### Calculated values of ionisation energy, minimum direct gap and electron affinity across films that contain fluorine

This table collects the calculated ionisation energy, minimum direct gap and electron affinity of 8 films that contain fluorine. GPAW 26.7.0 serves for all calculations, which use r2SCAN. All calculations use structures that we first relax with PBEsol.

```
crystal	crystal structure	film	ionisation energy (eV)	minimum direct gap (eV)	electron affinity (eV)
Si4F(111)	–	13 Å, H-capped, F at the surface	6.741	1.75	5.72
Cs2PdF6(110)	Fm-3m	9.5 Å	7.591	2.57	5.03
K2AgF3(110)	–	11 Å, Ag at the surface	6.497	2.94	4.02
Sn2IF3(110)	Cmcm	8.1 Å	5.690	3.14	2.55
ZnCdF4(010)	Cmmm	14.0 Å	8.386	3.30	5.09
PbF2(111)	fluorite	3.4 Å	6.915	4.77	3.03
K2NaF3(110)	–	11 Å, Na at the surface	6.628	5.49	1.14
Li2HfF6(10-10)	P-31m	8.6 Å	9.282	8.45	0.86
```

Si4F(111) has the largest electron affinity in the table (5.72 eV), and Li2HfF6(10-10) has the smallest electron affinity (0.86 eV). A larger minimum direct gap mostly goes with a smaller electron affinity in this set. Compared with K2AgF3(110), ZnCdF4(010) has a larger minimum direct gap (3.30 eV against 2.94 eV), yet a larger electron affinity (5.09 eV against 4.02 eV), contrary to the trend.